Computed mean nearest-neighbour distance, band gap and density, crystals of space group R3m that contain oxygen

The table lists mean nearest-neighbour distance, band gap and density for 9 crystals of space group R3m that contain oxygen, calculated with rev-vdW-DF2 in CP2K 2026.2.

\begin{tabular}{lrrr}
\hline
crystal & mean nearest-neighbour distance (Å) & band gap (eV) & density (g/cm³) \\
\hline
PtSO & 2.2197 & 1.089 & 7.9 \\
PdSO & 2.2057 & 0.518 & 5.2 \\
BaZrO2 & 2.1838 & 0.000 & 5.2 \\
SrTiO3 & 2.0651 & 2.002 & 5.0 \\
GaInO3 & 2.0616 & 0.190 & 6.1 \\
NiSO & 2.0578 & 0.000 & 4.4 \\
ScZnInO4 & 2.0490 & 1.667 & 5.3 \\
ScGaO3 & 2.0448 & 1.914 & 4.6 \\
WO2 & 2.0394 & 1.001 & 10.5 \\
\hline
\end{tabular}

No clear link between the density and the mean nearest-neighbour distance is visible here. The density ranges from 4.4 g/cm³ for NiSO to 10.5 g/cm³ for WO2.